For this exercise I calculated the elastic constant C44 and formation energy of 12 crystals that contain nitrogen with PW91, running SIESTA 5.4.2, and collected the results in the table below. The mean atomic mass in the table is not a result of the calculations. It follows from the formula alone.

| crystal | structure | C44 (GPa) | mean atomic mass (u) | formation energy (eV/atom) |
|---|---|---|---|---|
| K10IN3 | P-6m2 | 3.8 | 40.0 | −0.0125 |
| Al3P2N | I-4m2 | 68.2 | 26.2 | −0.7472 |
| ScInN2 | R-3m | 80.8 | 46.9 | −1.0127 |
| Al3As2N | I-4m2 | 55.5 | 40.8 | −0.5869 |
| NbMoN2 | P-6m2 | 99.3 | 54.2 | −0.8537 |
| TiWCN | R3m | 160.3 | 64.4 | −0.8420 |
| InN | zinc blende | 70.6 | 64.4 | −0.0499 |
| Y2InN3 | P-3m1 | 70.3 | 55.8 | −1.3084 |
| Sc2InN3 | P-3m1 | 90.0 | 41.1 | −1.3970 |
| ZnGeN2 | R3m | 58.5 | 41.5 | −0.2089 |
| Sc2InN3 | I4/mmm | 136.7 | 41.1 | −1.4291 |
| MgGeN2 | P3m1 | 51.0 | 31.2 | −0.4996 |

Crystals with a higher formation energy mostly have a lower elastic constant C44. Not every pair fits. The elastic constant C44 of TiWCN is higher than that of Y2InN3 (160.3 GPa against 70.3 GPa), although the formation energy of TiWCN is higher (−0.8420 eV/atom against −1.3084 eV/atom). Of all entries, TiWCN has the highest elastic constant C44, at 160.3 GPa, and K10IN3 the lowest, at 3.8 GPa.